## Overview of the calculated minimum optical phonon frequency and longitudinal speed of sound of crystals of space group P3m1 that contain antimony

Calculations with SevenNet-0 in SevenNet were carried out for 8 crystals of space group P3m1 that contain antimony. The resulting minimum optical phonon frequency and longitudinal speed of sound are summarized in the table.

```
crystal      min. optical phonon at Γ (cm⁻¹)  longitudinal speed of sound (km/s)
AlGa2SbP2                               53.0                                4.83
AlInSbAs                                55.9                                3.89
Al2In4Sb5As                             21.6                                3.43
AlGa3In2Sb6                             22.3                                3.35
ZnInNiSb                                76.3                                3.35
In3SbAsN                                24.0                                3.32
GaInSb2                                 41.3                                3.14
Cd2SbBr                                 31.1                                2.76
```

Values of the longitudinal speed of sound range from 2.76 km/s for Cd2SbBr to 4.83 km/s for AlGa2SbP2. For the crystals considered here, minimum optical phonon frequency and longitudinal speed of sound vary largely independently of each other.